Table 1 gives calculated values of mean nearest-neighbour distance and elastic constant C33 for 13 crystals that contain bismuth. The calculations used PBEsol and were run in VASP. Unlike the other columns, the mean atomic mass comes from the formula alone.

```
crystal,structure,mean nearest-neighbour distance (Å),mean atomic mass (u),C33 (GPa)
Sr2AlBiO6,P4/mmm,2.11,50.72,252
InNi3Bi,P-6m2,2.51,99.98,247
AlBBiAs,R3m,2.25,80.42,166
Bi2O3,P-3m1,2.37,93.19,142
LiPd2Bi,P4/mmm,2.78,107.19,125
AgBiTeO,P4/nmm,2.61,115.11,97
GaBi,wurtzite,2.74,139.35,88
MgInBi,P4/nmm,3.06,116.03,68
CaPbBi2,P4/mmm,3.43,166.31,60
CaPb2Bi2,P-3m1,3.25,174.49,42
LiBiBr6,R-3,2.66,86.92,25
RbZnBi,P4/nmm,3.11,119.94,24
CsMgBi,P4/nmm,3.28,122.06,23
```

The elastic constant C33 ranges from 23 GPa for CsMgBi to 252 GPa for Sr2AlBiO6. Where the elastic constant C33 is higher, the mean nearest-neighbour distance is usually smaller. The trend does not hold for MgInBi relative to LiBiBr6. The elastic constant C33 is higher for MgInBi (68 GPa) than for LiBiBr6 (25 GPa). The mean nearest-neighbour distance of MgInBi (3.06 Å) is nonetheless larger than that of LiBiBr6 (2.66 Å). The mean elastic constant C33 is 164 GPa over the 3 crystals that contain oxygen. Over all other crystals it is 87 GPa.